Using SIESTA with PBEsol+D3(BJ), we obtained the effective electron mass, density and volume per atom of 13 crystals that contain antimony, listed below.

| crystal | structure | electron mass (mₑ) | density (g/cm³) | volume per atom (Å³) |
|---|---|---|---|---|
| BiSbO4 | C2/c | 0.71 | 8.54 | 12.794 |
| SbO2 | C2/c | 0.78 | 6.80 | 12.511 |
| BaSrAgSbO6 | I-4 | 1.39 | 6.65 | 13.749 |
| AlGa6Sb2As5 | Cm | 0.03 | 5.24 | 24.076 |
| GaBSbP | R3m | 0.28 | 5.15 | 18.821 |
| Al3In2Sb2As3 | Cm | 0.07 | 4.79 | 27.004 |
| Al4InSb2As3 | Cm | 0.36 | 4.42 | 25.985 |
| Al4GaSb2As3 | I-4m2 | 0.16 | 4.31 | 24.915 |
| Al3Sb2As | I-4m2 | 0.16 | 4.15 | 26.621 |
| AlBSbP | R3m | 0.31 | 4.14 | 19.108 |
| Al5SbAs4 | R3m | 0.31 | 3.87 | 23.867 |
| Al7Sb4P3 | Imm2 | 0.28 | 3.68 | 24.790 |
| KMgSb | P4/nmm | 0.25 | 3.48 | 29.435 |

Crystals with a larger effective electron mass tend to have a smaller volume per atom. For KMgSb and AlGa6Sb2As5 the pattern is reversed: KMgSb leads in effective electron mass (0.25 mₑ against 0.03 mₑ), yet its volume per atom is larger (29.435 Å³ against 24.076 Å³). The mean effective electron mass comes to 0.96 mₑ across the 3 crystals that contain oxygen, and to 0.22 mₑ across the others. The effective electron mass ranges from 0.03 mₑ for AlGa6Sb2As5 to 1.39 mₑ for BaSrAgSbO6.